**Table: minimum optical phonon frequency, longitudinal speed of sound and elastic constant C44 of crystals that contain aluminium**

You'll find 14 crystals that contain aluminium listed below together with their minimum optical phonon frequency, longitudinal speed of sound and elastic constant C44, each calculated with PET-MAD-S 1.6+D3(BJ) using UPET.

| crystal | structure | min. optical phonon at Γ (cm⁻¹) | longitudinal speed of sound (km/s) | C44 (GPa) |
|---|---|---|---|---|
| Sc2Al2GaN5 | R-3m | 113.9 | 9.735 | 157.1 |
| Al4GaN5 | R3m | 116.0 | 9.702 | 110.4 |
| YSc3Al4N8 | R-3m | 165.3 | 9.691 | 154.0 |
| Sc3Al4InN8 | R-3m | 172.2 | 9.591 | 163.0 |
| ZnAlPS | R3m | 88.9 | 6.420 | 37.3 |
| Al2InAsP2 | P3m1 | 55.9 | 5.739 | 33.3 |
| AlGa3In3P7 | R3m | 34.9 | 5.468 | 34.9 |
| CaAlSbO | P6_3mc | 64.1 | 5.252 | 36.8 |
| Al2Ga2InAs5 | R3m | 39.6 | 4.871 | 31.9 |
| AlIn4As5 | R3m | 32.1 | 4.258 | 23.5 |
| AlIn6As7 | R3m | 24.7 | 4.172 | 22.4 |
| AlGa4Sb5 | R3m | 32.6 | 4.093 | 24.8 |
| AlCd2AgSe4 | I-42m | 33.0 | 3.752 | 22.8 |
| AlGa3TlSb5 | R3m | 23.3 | 3.724 | 21.0 |

There is a general tendency for the minimum optical phonon frequency to be higher where the elastic constant C44 is higher. Sc2Al2GaN5 has a higher elastic constant C44 than Al4GaN5 (157.1 GPa against 110.4 GPa), but its minimum optical phonon frequency, 113.9 cm⁻¹, is lower than that of Al4GaN5, 116.0 cm⁻¹.